Computed values for crystals of space group Cmcm: maximum zone-centre phonon frequency without LO shift, minimum direct gap and volume per atom

The table lists the maximum zone-centre phonon frequency without LO shift, minimum direct gap and volume per atom of 16 crystals of space group Cmcm. All values were calculated with PBEsol in the unnamed code.

\begin{tabular}{lrrr}
\hline
crystal & max. phonon at Γ, no LO shift (cm⁻¹) & minimum direct gap (eV) & volume per atom (Å³) \\
\hline
InPbI3 & 106 & 1.7 & 39.131 \\
KAg2I3 & 164 & 2.0 & 36.048 \\
ThNaCuS3 & 318 & 1.9 & 21.920 \\
CsY2CuS4 & 327 & 1.0 & 23.320 \\
BaBiIO2 & 513 & 3.2 & 24.475 \\
BaCaSO & 578 & 2.0 & 22.635 \\
Rb2PbO3 & 600 & 1.3 & 20.186 \\
K2PbO3 & 620 & 1.2 & 18.675 \\
SrZnTeO & 625 & 0.6 & 23.868 \\
SrMgO2 & 663 & 3.6 & 13.790 \\
BaPIO2 & 679 & 2.0 & 22.198 \\
Zr3N2O3 & 699 & 2.9 & 14.119 \\
CrAg2O4 & 859 & 1.0 & 13.444 \\
SrO2 & 898 & 3.0 & 17.023 \\
Li2CrO4 & 957 & 2.5 & 10.642 \\
AgBF4 & 1049 & 3.1 & 13.499 \\
\hline
\end{tabular}

The maximum zone-centre phonon frequency without LO shift and the volume per atom tend to move in opposite directions. A higher maximum zone-centre phonon frequency without LO shift is mostly found with a smaller volume per atom. Against this tendency, the volume per atom of SrZnTeO (23.868 Å³) is larger than that of ThNaCuS3 (21.920 Å³), although SrZnTeO has a higher maximum zone-centre phonon frequency without LO shift (625 cm⁻¹ against 318 cm⁻¹). At the top of the range in maximum zone-centre phonon frequency without LO shift stands AgBF4, with 1049 cm⁻¹. At the bottom stands InPbI3, with 106 cm⁻¹. Of these crystals, 4 contain iodine. Their mean maximum zone-centre phonon frequency without LO shift is 366 cm⁻¹. For the others, it is 683 cm⁻¹.